### Density of states near the Fermi level, substitution energy and change in volume per atom, computed for point defects in crystals that contain zirconium

Calculations with PBEsol in Quantum ESPRESSO gave the density of states near the Fermi level, substitution energy and change in volume per atom of 16 point defects in crystals that contain zirconium shown in the table.

```
crystal    crystal structure                                                              defect  DOS within 0.4 eV of the Fermi level (states/eV per atom)  substitution energy (eV)  change in volume (%)
ZrAl3                 I4/mmm                                           W-doped, cell of 32 atoms                                                      0.304                      2.17                  -1.9
Zr3NbC4                 R-3m                                           N-doped, cell of 32 atoms                                                      0.246                     -2.39                  -0.4
ZrTaN2                 P-6m2                                          Hf-doped, cell of 36 atoms                                                      0.356                      0.06                  -0.2
Zr3N2                   R-3c                                           O-doped, cell of 30 atoms                                                      0.440                     -1.73                  -0.1
Zr4HfN5                 Immm                                           O-doped, cell of 30 atoms                                                      0.318                     -1.35                   0.0
Zr2NbN3                P-3m1                                           O-doped, cell of 24 atoms                                                      0.364                     -1.33                   0.1
Zr3HfN4                Pm-3m                                           O-doped, cell of 32 atoms                                                      0.307                     -1.39                   0.1
ZrN                rock salt                                           O-doped, cell of 32 atoms                                                      0.313                     -1.40                   0.1
ZrHfTiN3                P3m1                                           O-doped, cell of 24 atoms                                                      0.359                     -1.31                   0.3
ZrHfN2                 P-6m2                                          Na-doped, cell of 36 atoms                                                      0.255                      3.37                   0.3
Zr4Pd2O                Fd-3m                                           F-doped, cell of 28 atoms                                                      1.003                      2.25                   0.9
ZrNbCN                P4/mmm  P-doped, +3.6% biaxial strain in the (001) plane, cell of 32 atoms                                                      0.372                      0.30                   1.6
ZrTe               NiAs type                                          Pb-doped, cell of 36 atoms                                                      0.496                      2.87                   2.3
Zr4C3N                  R-3m                                           P-doped, cell of 32 atoms                                                      0.221                      0.39                   2.4
Zr4Ti4N5               P-4m2                                          Pb-doped, cell of 26 atoms                                                      0.550                      2.29                   2.5
ZrHf2TiN4               Pmmm                                          Cl-doped, cell of 32 atoms                                                      0.348                      4.52                   3.2
```

A larger change in volume per atom mostly goes with a higher substitution energy. One exception: change in volume per atom is 0.1 % for O-doped Zr3HfN4 and -1.9 % for W-doped ZrAl3, while substitution energy is -1.39 eV for O-doped Zr3HfN4 and 2.17 eV for W-doped ZrAl3, so the substitution energy of O-doped Zr3HfN4 is lower despite its larger change in volume per atom. Crystals that contain titanium (3 entries) have a mean change in volume per atom of 2.0 %, the others one of 0.4 %. The largest change in volume per atom in the table is that of Cl-doped ZrHf2TiN4 (3.2 %), the smallest that of W-doped ZrAl3 (-1.9 %).

Each defect is neutral, and its energy is computed for atoms exchanged with the pure elements.